The maximum atomic spin moment, maximum shift of a host atom and outward shift of the neighbours of point defects in crystals that contain rubidium

Using VASP 6.6.1 at the PBE level, we calculated the maximum atomic spin moment, maximum shift of a host atom and outward shift of the neighbours of 14 point defects in crystals that contain rubidium. The table summarizes the results.

```
crystal      crystal structure                                              defect  max. spin moment of an atom (μB)  max. shift of a host atom (Å)  mean outward shift of neighbours (Å)
RbMgF3        cubic perovskite                        Rb vacancy, cell of 34 atoms                             0.055                          0.050                                   0.0
RbI                  rock salt                        Rb vacancy, cell of 31 atoms                             0.068                          0.114                                   0.1
RbBr                 rock salt                        Rb vacancy, cell of 31 atoms                             0.083                          0.160                                   0.2
Rb2S              antifluorite                        Rb vacancy, cell of 23 atoms                             0.088                          0.225                                   0.1
CsRbK2I2Br2              I-4m2  K vacancy (next to 4 Br and 2 I), cell of 31 atoms                             0.090                          0.358                                   0.2
Rb3NbO8                  I-42m          Rb vacancy (8-fold site), cell of 23 atoms                             0.097                          0.210                                   0.1
Rb4TeS                    R-3m          Rb vacancy (4-fold site), cell of 23 atoms                             0.115                          0.299                                   0.1
Rb4VS4                   P-43m                         V vacancy, cell of 35 atoms                             0.126                          0.854                                   0.9
Rb2PtS2                   Immm                        Pt vacancy, cell of 34 atoms                             0.191                          0.378                                   0.3
RbLuO2                    R-3m                        Lu vacancy, cell of 27 atoms                             0.240                          0.371                                   0.4
RbClO3                     R3m                        Cl vacancy, cell of 34 atoms                             0.337                          1.240                                  -0.4
CsRbCl2O6                  R3m          Cl vacancy (site 2 of 2), cell of 29 atoms                             0.338                          1.582                                  -0.5
Rb2PtBr6                 Fm-3m                        Pt vacancy, cell of 35 atoms                             0.403                          0.163                                   0.2
RbFeTe2                   C2/c                        Te vacancy, cell of 31 atoms                             2.955                          0.491                                   0.5
```

At the extremes of maximum atomic spin moment lie the Te vacancy in RbFeTe2, with 2.955 μB, and the Rb vacancy in RbMgF3, with 0.055 μB. In most cases, the maximum shift of a host atom is larger where the maximum atomic spin moment is larger. The trend does not hold for the Pt vacancy in Rb2PtBr6 and the V vacancy in Rb4VS4. Although the maximum atomic spin moment of the Pt vacancy in Rb2PtBr6 is larger (0.403 μB versus 0.126 μB), its maximum shift of a host atom, 0.163 Å, is smaller than that of the V vacancy in Rb4VS4, 0.854 Å.